Calculated data: effective hole mass, formation energy and band gap of 8 crystals of space group C2/m. Method: PBEsol. Program: SIESTA. Unlike the other columns, the mean atomic mass is derived from the formula.

| crystal | hole mass (mₑ) | formation energy (eV/atom) | mean atomic mass (u) | band gap (eV) |
|---|---|---|---|---|
| SrCaCd4P4 | 0.170 | -0.621 | 70.12 | 0.90 |
| HfAg2PbS4 | 0.225 | -0.817 | 91.21 | 0.36 |
| CaMg2Hg3O6 | 1.236 | -1.662 | 65.54 | 1.97 |
| Mg2CdHg3O6 | 1.656 | -1.300 | 71.57 | 1.26 |
| SiGeSn2O8 | 1.702 | -1.832 | 38.84 | 0.92 |
| Sc2Sn2O7 | 2.224 | -2.408 | 39.94 | 2.49 |
| BaMg2Hg3O6 | 2.467 | -1.575 | 73.64 | 1.89 |
| Al2O3 | 3.711 | -3.053 | 20.39 | 4.49 |

The formation energy mostly runs against the effective hole mass. A larger effective hole mass tends to mean a lower formation energy. Compare BaMg2Hg3O6 with SiGeSn2O8. BaMg2Hg3O6 has the larger effective hole mass (2.467 mₑ against 1.702 mₑ), but its formation energy is higher (-1.575 eV/atom against -1.832 eV/atom). Al2O3 has the largest effective hole mass in the table, 3.711 mₑ. SrCaCd4P4 has the smallest effective hole mass, 0.170 mₑ.

With PBEsol, calculated band gaps tend to be smaller than measured.